Given below: formation energy and mean nearest-neighbour distance of 7 crystals that contain caesium. All values were calculated with PBE, using VASP.

```
crystal	formation energy (eV/atom)	mean nearest-neighbour distance (Å)
Cs2AlAgI6 (P4/mmm)	-0.986	3.084
Cs2HgO2 (I4/mmm)	-1.040	2.366
Cs2Pb2I3Cl3 (P-4m2)	-1.300	3.219
Cs4BiSbCl12 (P-3m1)	-1.421	2.777
CsLaP2O7 (P4/mmm)	-2.075	1.923
CsLuS2O8 (C2/m)	-2.143	1.690
Cs3ScV2O8 (P-3m1)	-2.554	2.064
```

The mean nearest-neighbour distance tends to be larger where the formation energy is higher. Cs2AlAgI6 and Cs2Pb2I3Cl3 go against this. Cs2AlAgI6 has the higher formation energy (-0.986 eV/atom against -1.300 eV/atom), yet its mean nearest-neighbour distance is smaller: 3.084 Å against 3.219 Å. The largest mean nearest-neighbour distance belongs to Cs2Pb2I3Cl3, at 3.219 Å. The smallest belongs to CsLuS2O8, at 1.690 Å.

Whether each of these crystals can actually be made is not established by the calculations, and some are known only on paper.